For 17 bismuth-doped crystals we computed the change in volume per atom, substitution energy and maximum gap near the Fermi level with PBEsol in VASP 6.6.1, and the results are collected in the table.

| crystal | crystal structure | defect | change in volume (%) | substitution energy (eV) | max. gap near the Fermi level (eV) |
|---|---|---|---|---|---|
| BeCd2Te3 | P3m1 | Bi-doped, cell of 24 atoms | −0.2 | 1.74 | 0.96 |
| Pb2TeS | R-3m | Bi-doped, cell of 28 atoms | −0.1 | 1.66 | 0.25 |
| Mg3Ag2Te4 | P-43m | Bi-doped, cell of 36 atoms | 0.1 | 2.07 | 0.56 |
| Al4SbAs3 | Pmm2 | Bi-doped, cell of 32 atoms | 0.5 | 0.55 | 0.61 |
| Cs2SnI6 | Fm-3m | Bi-doped, cell of 36 atoms | 0.6 | 0.33 | 1.34 |
| Hf4CoIr3Sb4 | P-43m | Bi-doped, cell of 24 atoms | 0.7 | 1.00 | 1.18 |
| InN | wurtzite | Bi-doped, cell of 36 atoms | 1.5 | 1.87 | 0.24 |
| MgZnSnO4 | Imma | Bi-doped, cell of 28 atoms | 2.4 | 2.90 | 0.96 |
| ZrHfO4 | Cmmm | Bi-doped, cell of 24 atoms | 2.4 | 7.87 | 2.52 |
| ZrTiPb2O6 | P4mm | Bi-doped, cell of 40 atoms | 2.5 | 8.29 | 0.69 |
| SrSnO3 | Imma | Bi-doped, cell of 30 atoms | 3.1 | 2.69 | 1.15 |
| PtS | P4_2/mmc | Bi-doped, cell of 32 atoms | 3.2 | 1.21 | 0.35 |
| GeSnO4 | P-42_1m | Bi-doped, cell of 24 atoms | 3.4 | 2.99 | 0.44 |
| HfTi3O8 | Immm | Bi-doped, cell of 36 atoms | 3.5 | 7.11 | 0.53 |
| Ba2HfTiO6 | Fm-3m | Bi-doped, cell of 40 atoms | 4.1 | 8.12 | 0.94 |
| Mg2SiGeO6 | R3 | Bi-doped, cell of 40 atoms | 5.9 | 8.27 | 3.23 |
| LaAlO3 | R-3c | Bi-doped, cell of 40 atoms | 7.1 | 8.67 | 2.91 |

Bi-doped LaAlO3 has the highest substitution energy in the table, at 8.67 eV, and Bi-doped Cs2SnI6 has the lowest substitution energy, at 0.33 eV. A larger change in volume per atom is usually found in the crystals with a higher substitution energy, although not in every case. An example that breaks the trend is Bi-doped BeCd2Te3, which has a higher substitution energy than Bi-doped Cs2SnI6 (1.74 eV and 0.33 eV) but a change in volume per atom that is smaller (−0.2 % and 0.6 %). We treat the defects as neutral, and the defect energies assume that atoms are exchanged with the pure elements.